For 12 crystals that contain silicon, the mean nearest-neighbour distance, elastic constant C11, elastic constant C44 and bulk modulus were calculated with MACE-MPA-0 in MACE and collected in the table below.

| crystal | structure | mean nearest-neighbour distance (Å) | C11 (GPa) | C44 (GPa) | bulk modulus (GPa) |
|---|---|---|---|---|---|
| NiPdRu2Si2 | P-6m2 | 2.42 | 320.9 | 77 | 255.56 |
| Co3RhSi4 | R3 | 2.34 | 386.2 | 118 | 240.48 |
| Mn2GaCo4Si | R-3m | 2.41 | 353.9 | 87 | 185.91 |
| GdRu3Si2 | P6/mmm | 2.56 | 244.7 | 77 | 173.88 |
| Ru4Si3Ge | R3 | 2.42 | 341.9 | 97 | 170.96 |
| CoPdIr2Si8 | R-3m | 2.41 | 193.5 | 37 | 166.46 |
| Ta3MoSi4Ge4 | I4mm | 2.69 | 327.1 | 109 | 159.56 |
| Mg3CdSiSnO8 | R3m | 1.91 | 238.8 | 59 | 150.16 |
| CaIn2Si2O8 | P-3c1 | 1.76 | 128.5 | 23 | 82.89 |
| Ba2CrSi2O8 | P4bm | 1.80 | 162.1 | 21 | 81.51 |
| CaSi2Ge2 | P-3m1 | 2.60 | 68.6 | 34 | 55.82 |
| SiSn3Pb2 | P3m1 | 2.75 | 52.2 | 9 | 36.06 |

The table showed a tendency for crystals of higher elastic constant C11 to have a higher elastic constant C44. Not every crystal followed this tendency. Mn2GaCo4Si, with an elastic constant C11 of 353.9 GPa, had a higher elastic constant C11 than Ta3MoSi4Ge4 (327.1 GPa), yet its elastic constant C44 of 87 GPa was lower than the 109 GPa of Ta3MoSi4Ge4.